Computed band gap and ionisation energy for films with (11-20) faces

The table below gives band gap and ionisation energy for 7 films with (11-20) faces. All values were obtained from PBEsol+D3 calculations carried out in GPAW 26.7.0. All structures used here were relaxed beforehand with PBE.

| crystal | crystal structure | film | band gap (eV) | ionisation energy (eV) |
|---|---|---|---|---|
| Ca2HN(11-20) | P-3m1 | 3.5 Å | 0.4 | 1.54 |
| GaInAs2(11-20) | R3m | 10.6 Å | 0.7 | 4.94 |
| AlGaInAs3(11-20) | P3m1 | 6.2 Å | 0.4 | 5.17 |
| AlIn2AsP2(11-20) | P3m1 | 4.2 Å | 1.9 | 5.46 |
| Al2PN(11-20) | P3m1 | 3.5 Å | 2.6 | 5.61 |
| MgZnCdTe3(11-20) | P3m1 | 4.5 Å | 2.5 | 5.62 |
| CdHgSeS(11-20) | R3m | 8.6 Å | 1.0 | 5.71 |

For Al2PN(11-20) and CdHgSeS(11-20), the ionisation energy is nearly the same, 5.61 eV and 5.71 eV, whereas the band gap differs clearly, 2.6 eV compared with 1.0 eV. A higher ionisation energy is mostly accompanied by a larger band gap in this set, though not in every case. An example that departs from the trend is CdHgSeS(11-20). Its ionisation energy of 5.71 eV lies above the 5.61 eV of Al2PN(11-20), yet its band gap is smaller: 1.0 eV against 2.6 eV.